# Overview of defect formation energy and maximum atomic spin moment in point defects in crystals that contain nickel

The values of defect formation energy and maximum atomic spin moment shown here for 9 point defects in crystals that contain nickel come from PBEsol calculations carried out in VASP.

| crystal | crystal structure | defect | defect formation energy (eV) | max. spin moment of an atom (μB) |
|---|---|---|---|---|
| Sr2NiMoO6 | I4/m | Sr vacancy, cell of 39 atoms | 6.8 | 1.17 |
| Ni6SiGe | P4/mmm | Ge vacancy, cell of 31 atoms | 3.5 | 0.14 |
| MnCo4Ni3 | P-4m2 | Mn vacancy, cell of 31 atoms | 2.0 | 2.90 |
| FeNi3 | Cu3Au type | Ni vacancy, cell of 31 atoms | 1.9 | 2.88 |
| FeCoNi | I4mm | Co vacancy, cell of 26 atoms | 1.8 | 2.55 |
| Al4CoNi3 | Im-3m | Ni-on-Al antisite, cell of 32 atoms | 1.0 | 0.62 |
| Mn2Ni3Pt3 | P4mm | Ni-on-Mn antisite (next to 8 Ni and 4 Pt), cell of 32 atoms | 0.9 | 3.49 |
| CoNi3 | Cu3Au type | H interstitial, cell of 33 atoms | 0.0 | 1.68 |
| FeNi | R-3m | Ni-on-Fe antisite, cell of 32 atoms | −0.2 | 2.50 |

Of all the entries, the Ni-on-Mn antisite in Mn2Ni3Pt3 comes out with the largest maximum atomic spin moment (3.49 μB) and the Ge vacancy in Ni6SiGe with the smallest maximum atomic spin moment (0.14 μB). There is no clear trend linking the defect formation energy to the maximum atomic spin moment in this set. The 3 crystals that contain iron have a mean maximum atomic spin moment of 2.64 μB, compared with 1.67 μB for the rest.

All defects are taken as neutral, with energies referred to the pure elements for any atoms added or removed.